Computed ionisation energy and band gap for films with (010) faces

The following table gives ionisation energy and band gap for 8 films with (010) faces. The values were obtained from revPBE calculations performed with GPAW. The crystal structures had been relaxed beforehand with PBEsol.

```
crystal        crystal structure    film  ionisation energy (eV)  band gap (eV)
SiO2(010)                 Pna2_1  10.6 Å                     7.9           3.96
Si2GeN4(010)              P2_1/m   5.9 Å                     6.0           1.73
ZrHfO4(010)                 Pmmn   7.1 Å                     5.6           3.55
Li2AgCl3(010)               Immm  13.1 Å                     5.5           2.99
Al3As2P(010)                  Cc  11.9 Å                     5.4           1.04
Ga5As3P2(010)                 Cm   3.9 Å                     5.2           1.77
Na2CuF4(010)              P2_1/c  13.8 Å                     5.1           1.14
Sc2GaN3(010)                Immm   4.5 Å                     3.9           1.34
```

Band gap and ionisation energy broadly go together in this set, with a larger band gap usually matched by a higher ionisation energy. The tendency does not hold for Li2AgCl3(010) and Si2GeN4(010). Although Li2AgCl3(010) has a larger band gap (2.99 eV, against 1.73 eV for Si2GeN4(010)), its ionisation energy of 5.5 eV is lower than the 6.0 eV of Si2GeN4(010). The highest ionisation energy in the table belongs to SiO2(010) (7.9 eV). The lowest belongs to Sc2GaN3(010) (3.9 eV).